Density of states near the Fermi level and defect formation energy of point defects in crystals that contain silicon, calculated values

For 10 point defects in crystals that contain silicon, the density of states near the Fermi level and defect formation energy given below were calculated at the PBEsol level using VASP 6.6.1.

| crystal | crystal structure | defect | DOS within 0.4 eV of the Fermi level (states/eV per atom) | defect formation energy (eV) |
|---|---|---|---|---|
| SiSn | R3m | O interstitial, cell of 31 atoms | 0.108 | −3.8 |
| Si3GeSnC3 | P3m1 | Sn-on-Ge antisite, cell of 32 atoms | 0.145 | 0.7 |
| Si5C | I-4m2 | Cu interstitial, cell of 31 atoms | 0.162 | 0.6 |
| Si3Sn2 | R3m | O interstitial, cell of 31 atoms | 0.194 | −1.9 |
| NiPtSi2 | Pmc2_1 | Si-on-Ni antisite, cell of 32 atoms | 0.301 | 3.0 |
| NiIr2Si6 | I4/mmm | Ni-on-Si antisite (next to 2 Ir, 2 Ni and 6 Si), cell of 36 atoms | 0.374 | 1.1 |
| Ti2WMoSi4 | Pmm2 | W-on-Ti antisite (next to 4 Mo, 6 Si and 2 Ti), cell of 32 atoms | 0.452 | 1.2 |
| LuNi2Si2 | I4/mmm | Lu-on-Ni antisite, −1% biaxial strain in the (001) plane, cell of 25 atoms | 0.466 | 2.8 |
| ZrTiSi2 | Pmn2_1 | Si vacancy (next to 2 Si, 3 Ti and 4 Zr), cell of 31 atoms | 0.503 | 3.0 |
| LaRu2Si2 | I4/mmm | La vacancy, cell of 24 atoms | 0.511 | 5.2 |

Of all entries, the density of states near the Fermi level is highest for the La vacancy in LaRu2Si2, at 0.511 states/eV per atom, and lowest for the O interstitial in SiSn, at 0.108 states/eV per atom. A higher defect formation energy is, for the most part, accompanied by a higher density of states near the Fermi level.

The Sn-on-Ge antisite in Si3GeSnC3 and the O interstitial in Si3Sn2 run against this tendency. The defect formation energy of the Sn-on-Ge antisite in Si3GeSnC3 is higher (0.7 eV against −1.9 eV), yet its density of states near the Fermi level is lower (0.145 states/eV per atom against 0.194 states/eV per atom). A further exception concerns the Si-on-Ni antisite in NiPtSi2 and the W-on-Ti antisite in Ti2WMoSi4. The Si-on-Ni antisite in NiPtSi2 has the higher defect formation energy (3.0 eV against 1.2 eV), yet its density of states near the Fermi level (0.301 states/eV per atom) is lower than that of the W-on-Ti antisite in Ti2WMoSi4 (0.452 states/eV per atom). Of the crystals listed, 3 contain tin. Their mean density of states near the Fermi level is 0.149 states/eV per atom, while that of the others is 0.396 states/eV per atom.

Defect energies are stated for neutral defects, with atoms exchanged with the pure elements.